**Lattice parameter a and density for a set of crystals with the Heusler structure**

Calculations with MACE-MPA-0, carried out in MACE 0.3.16, yielded the lattice parameter a and density of the 11 crystals with the Heusler structure shown in the table. The mean atomic mass follows from the composition and is therefore not a calculated result.

| crystal | a (Å) | mean atomic mass (u) | density (g/cm³) |
|---|---|---|---|
| Li2MgPb | 6.861 | 61 | 5.05 |
| Sr2CdHg | 8.109 | 122 | 6.08 |
| Lu2MgIn | 7.400 | 122 | 8.01 |
| BeCo2Ge | 5.479 | 50 | 8.06 |
| VCo2Sn | 5.991 | 72 | 8.88 |
| NiAg2Sn | 6.508 | 98 | 9.47 |
| MnCuPd2 | 6.123 | 83 | 9.59 |
| Ni2MoSn | 6.102 | 83 | 9.71 |
| LiZn2Ir | 6.058 | 82 | 9.86 |
| VMn2Tl | 6.250 | 91 | 9.93 |
| Al2RhIr | 6.014 | 87 | 10.66 |

The lattice parameter a ranges from 5.479 Å for BeCo2Ge to 8.109 Å for Sr2CdHg. A general tendency is observed for the lattice parameter a and the mean atomic mass to rise together. One departure is seen for Li2MgPb, whose lattice parameter a of 6.861 Å is larger than the 6.014 Å of Al2RhIr, while its mean atomic mass of 61 u is lower than the 87 u of Al2RhIr.